**Phosphorus-doped crystals: calculated maximum atomic spin moment and maximum gap near the Fermi level**

Calculated with HSE06 in VASP, the maximum atomic spin moment and maximum gap near the Fermi level of 15 phosphorus-doped crystals are collected in the table below. Before these calculations, all structures were relaxed using PBE.

```
crystal      crystal structure                                                               defect  max. spin moment of an atom (μB)  max. gap near the Fermi level (eV)
Al2CS                      R3m                                            P-doped, cell of 64 atoms                              0.01                                 1.3
MgZn5S6                   P3m1                                            P-doped, cell of 36 atoms                              0.31                                 2.3
SnSiO4                  C222_1                                            P-doped, cell of 24 atoms                              0.39                                 2.7
MgSe                 rock salt                                            P-doped, cell of 54 atoms                              0.25                                 2.0
GeSb2Te2Se2                  –                                     P-doped, sheet, cell of 28 atoms                              0.17                                 0.4
Zn3SeS2                     Cm                                            P-doped, cell of 36 atoms                              0.21                                 2.0
KBiTe2                    R-3m  P-doped, −0.8% biaxial strain in the (0001) plane, cell of 28 atoms                              0.13                                 1.3
Cd2SeS                    P3m1                                            P-doped, cell of 36 atoms                              0.15                                 1.3
NaS                   P6_3/mmc                                            P-doped, cell of 32 atoms                              0.29                                 1.2
MgZnO2                    R-3m                                            P-doped, cell of 32 atoms                              0.28                                 1.2
ScGa2InO6                P-3m1                                            P-doped, cell of 30 atoms                              0.35                                 0.9
TeO2                  P4_32_12                                            P-doped, cell of 24 atoms                              0.34                                 1.1
MnZn5Se6                  Pmm2                                            P-doped, cell of 24 atoms                              4.32                                 1.0
MgO                       R-3m   P-doped, −2.4% biaxial strain in the (111) plane, cell of 32 atoms                              0.34                                 3.8
Si3Sn                      R3m                                            P-doped, cell of 28 atoms                              0.06                                 0.3
```

The largest maximum atomic spin moment in the table belongs to P-doped MnZn5Se6 (4.32 μB), the smallest to P-doped Al2CS (0.01 μB). Sorting by maximum gap near the Fermi level does not bring the maximum atomic spin moments into any recognisable pattern. Averaged over the 4 crystals that contain zinc, the maximum atomic spin moment is 1.28 μB, against 0.23 μB for the rest.